### Net spin moment per atom, degree of spin polarisation near the Fermi level and density of states near the Fermi level for a set of crystals of two elements

Below are 7 crystals of two elements. Their net spin moment per atom, degree of spin polarisation near the Fermi level and density of states near the Fermi level come from LDA calculations run in GPAW. The crystal structures were relaxed beforehand with PBEsol, a different method from the one used for these values. The column for mean atomic mass is taken from the formula alone.

\begin{tabular}{lrrrr}
\hline
crystal & mean atomic mass (u) & net moment per atom (μB) & degree of spin polarisation (\%) & DOS within 0.2 eV of the Fermi level (states/eV per atom) \\
\hline
Co5Ru3 (P3m1) & 75 & 0.77 & 10.4 & 1.05 \\
Fe7Ru (Im-3m) & 61 & 2.00 & 37.8 & 1.15 \\
FeGe (P6/mmm) & 64 & 0.58 & 62.4 & 0.84 \\
Fe7W (Im-3m) & 72 & 1.67 & 0.9 & 0.70 \\
Ti3Ru5 (Im-3m) & 81 & 0.15 & 10.2 & 1.07 \\
Co4N (Pm-3m) & 50 & 1.21 & 74.9 & 1.39 \\
FeNi3 (Pmmm) & 58 & 1.06 & 61.1 & 1.06 \\
\hline
\end{tabular}

Crystals with a higher mean atomic mass mostly have a lower degree of spin polarisation near the Fermi level, though not in every case. Co5Ru3 and Fe7W go the other way. Although the mean atomic mass of Co5Ru3 is higher (75 u versus 72 u), its degree of spin polarisation near the Fermi level of 10.4 % is higher than the 0.9 % found for Fe7W. The mean degree of spin polarisation near the Fermi level is 19.5 % for the 3 crystals that contain ruthenium and 49.8 % for those that do not.